**Results for indium-doped crystals: gap between filled and empty levels and distance to the site's neighbours**

The following 10 indium-doped crystals were calculated with HSE06 in the unnamed code, and the table gives their gap between filled and empty levels and distance to the site's neighbours.

| crystal | crystal structure | defect | gap between filled and empty levels (eV) | mean distance to neighbours (Å) |
|---|---|---|---|---|
| BN | wurtzite | In-doped, cell of 72 atoms | 6.32 | 1.91 |
| AgGaS2 | I-42d | In-doped, cell of 32 atoms | 2.12 | 2.46 |
| LiNbO3 | R3c | In-doped, cell of 40 atoms | 1.23 | 2.12 |
| NbBr2O | – | In-doped, sheet, cell of 32 atoms | 1.11 | 2.09 |
| SrLu2O4 | Cmcm | In-doped, cell of 28 atoms | 1.04 | 2.63 |
| MgGeN2 | Pna2_1 | In-doped, cell of 32 atoms | 0.63 | 2.11 |
| Al2Ru | Fddd | In-doped, cell of 48 atoms | 0.56 | 2.71 |
| ZnCu2SiS4 | Pmn2_1 | In-doped, cell of 32 atoms | 0.55 | 2.64 |
| HgSe | zinc blende | In-doped, cell of 32 atoms | 0.00 | 2.64 |
| BaSi2 | P4_332 | In-doped, cell of 24 atoms | 0.00 | 2.64 |

- At the upper end of the distance to the site's neighbours range is In-doped Al2Ru with 2.71 Å. At the lower end is In-doped BN with 1.91 Å.
- In general, the gap between filled and empty levels is smaller where the distance to the site's neighbours is larger. The relation is a tendency, not a rule.
- In-doped AgGaS2 and In-doped NbBr2O do not follow this tendency. In-doped AgGaS2 has the larger distance to the site's neighbours (2.46 Å against 2.09 Å), but its gap between filled and empty levels (2.12 eV) is larger than that of In-doped NbBr2O (1.11 eV).
- The same inconsistency appears for In-doped Al2Ru relative to In-doped HgSe. In-doped Al2Ru has the larger distance to the site's neighbours (2.71 Å vs. 2.64 Å), whereas its gap between filled and empty levels is larger (0.56 eV vs. 0.00 eV).